Crystals that contain aluminium: maximum atomic spin moments

Here we have calculated the maximum atomic spin moments for 10 crystals that contain aluminium, using PBEsol as the method and SIESTA 5.4.2 as the program, and collected the results in a table. The geometry of each crystal was taken from a previous relaxation, which used PBE as its method. The mean atomic mass is listed only for comparison, since it can be found from the formula without any calculation.

| crystal | max. spin moment of an atom (μB) | mean atomic mass (u) |
|---|---|---|
| Al4Co (R-3m) | 0.6 | 33.4 |
| VMnAlC (P-3m1) | 2.3 | 36.2 |
| Al4CdCuO8 (F-43m) | 0.6 | 29.4 |
| VMnAlC (P-6m2) | 1.4 | 36.2 |
| Mn4AlGaB4 (C2/m) | 0.4 | 36.0 |
| Nb3Mn8Al (P3m1) | 0.9 | 62.1 |
| TiNbAl2Co4 (P4/mmm) | 0.8 | 53.8 |
| Mn3AlC (Pm-3m) | 1.3 | 40.8 |
| AlFe3 (Fm-3m) | 2.4 | 48.6 |
| TiAl2Co2W (P-4m2) | 0.1 | 67.3 |

For these crystals, the maximum atomic spin moment varies without any clear link to the mean atomic mass. A similar mean atomic mass does not guarantee a similar maximum atomic spin moment, as VMnAlC (P-6m2) and Mn4AlGaB4 show. With 36.2 u and 36.0 u, their mean atomic mass hardly differs, but the maximum atomic spin moment is 1.4 μB and 0.4 μB respectively.